Results for crystals that contain hafnium: longitudinal speed of sound, transverse speed of sound and bulk modulus

Calculations with SevenNet-l3i5 in SevenNet 0.13.0 gave the longitudinal speed of sound, transverse speed of sound and bulk modulus of the 10 crystals that contain hafnium listed here.

| crystal | longitudinal speed of sound (km/s) | transverse speed of sound (km/s) | bulk modulus (GPa) |
|---|---|---|---|
| HfGeN2O (Cm) | 4.90 | 2.7 | 88 |
| KLaHf2O6 (P4/mmm) | 6.16 | 3.4 | 166 |
| HfTiSiGeO8 (I-4m2) | 7.64 | 3.9 | 220 |
| HfTiVN3 (P-3m1) | 6.75 | 3.4 | 270 |
| Hf2Co4Si3Ge (Amm2) | 5.30 | 2.4 | 183 |
| HfSi3S8 (C2/m) | 5.45 | 3.1 | 62 |
| ZrHfVN3 (P3m1) | 6.18 | 3.2 | 226 |
| HfCo4Mo (F-43m) | 5.47 | 2.6 | 231 |
| K4ZrHfF12 (C2) | 3.98 | 2.1 | 40 |
| Zr2HfTiN4 (C2) | 7.16 | 3.9 | 260 |

The highest bulk modulus was found for HfTiVN3, at 270 GPa. The lowest bulk modulus belonged to K4ZrHfF12, at 40 GPa. A higher longitudinal speed of sound generally went together with a higher bulk modulus. HfTiSiGeO8 was an exception when compared with HfTiVN3. Its longitudinal speed of sound was higher, 7.64 km/s against 6.75 km/s, and yet its bulk modulus was lower, 220 GPa against 270 GPa. Averaged over the 3 crystals that contain titanium, the bulk modulus was 250 GPa. For the remaining crystals the mean was 142 GPa. HfSi3S8 and HfCo4Mo had nearly the same longitudinal speed of sound (5.45 km/s and 5.47 km/s), but their bulk modulus differed clearly (62 GPa against 231 GPa).